## Crystals that contain carbon compared by density, formation energy and volume per atom

Using VASP 6.6.1 with SCAN, we computed the density, formation energy and volume per atom of 12 crystals that contain carbon. The table summarizes the results.

| crystal | density (g/cm³) | formation energy (eV/atom) | volume per atom (Å³) |
|---|---|---|---|
| HfTiC2 (R-3m) | 9.271 | -1.0268 | 11.2 |
| Hf2Si3C5 (P3m1) | 6.708 | -0.2182 | 12.4 |
| GeSn4C3 (Amm2) | 6.347 | 0.8383 | 19.1 |
| SiSnPbC (Pmn2_1) | 7.440 | 0.2576 | 20.4 |
| V2AlC (R3m) | 4.964 | -0.5936 | 11.8 |
| SiSn2C5 (R3m) | 5.418 | 1.1366 | 12.5 |
| TaNbC2 (P-6) | 10.074 | -0.0812 | 12.3 |
| SiGe2C5 (I-42m) | 4.919 | 0.4656 | 9.8 |
| Nb4CN3 (Pm-3m) | 7.978 | -0.8806 | 11.1 |
| Sc3InC (Pm-3m) | 4.660 | -0.8691 | 18.6 |
| TaMoC2 (P-6) | 10.907 | 0.0145 | 11.5 |
| SiC (zinc blende) | 3.230 | -0.3385 | 10.3 |

Of all entries, TaMoC2 has the highest density, at 10.907 g/cm³, and SiC the lowest, at 3.230 g/cm³. For these crystals, knowing the volume per atom says little about the density. Density is the mean atomic mass divided by the volume per atom. With mass in u and volume in Å³, multiplying by 1.6605 gives g/cm³. The volume per atom of Hf2Si3C5 is 12.4 Å³ and that of TaNbC2 is 12.3 Å³, nearly equal, but the densities differ clearly, 6.708 g/cm³ versus 10.074 g/cm³. Mean density: 5.543 g/cm³ for the 5 crystals that contain silicon, 7.743 g/cm³ for the others.